The 8 elemental crystals considered here were each calculated with r2SCAN+rVV10, using VASP, and their maximum atomic spin moment, density and mean nearest-neighbour distance are collected in the table.

```
crystal  structure  max. spin moment of an atom (μB)  density (g/cm³)  mean nearest-neighbour distance (Å)
Ir             bcc                              0.78            21.52                                2.681
Co             fcc                              1.85             9.14                                2.474
Fe             bcc                              2.69             7.99                                2.471
Co        P6_3/mmc                              1.85             9.24                                2.464
Co             hcp                              1.75             9.34                                2.454
Ni          I4/mmm                              0.69             9.25                                2.405
Fe          I4/mmm                              2.41             8.25                                2.403
Ni             bcc                              0.62             9.29                                2.388
```

For most pairs of crystals in the table, the one with the higher density has the smaller maximum atomic spin moment. An exception is Ir. Its density (21.52 g/cm³) is higher than that of Ni (bcc) (9.29 g/cm³), yet its maximum atomic spin moment, 0.78 μB, is larger than the 0.62 μB of Ni (bcc). Co (hcp) and Ni (I4/mmm) likewise do not follow the tendency. Co (hcp) shows the higher density, 9.34 g/cm³ compared with 9.25 g/cm³ for Ni (I4/mmm), but its maximum atomic spin moment, 1.75 μB, is larger than the 0.69 μB of Ni (I4/mmm).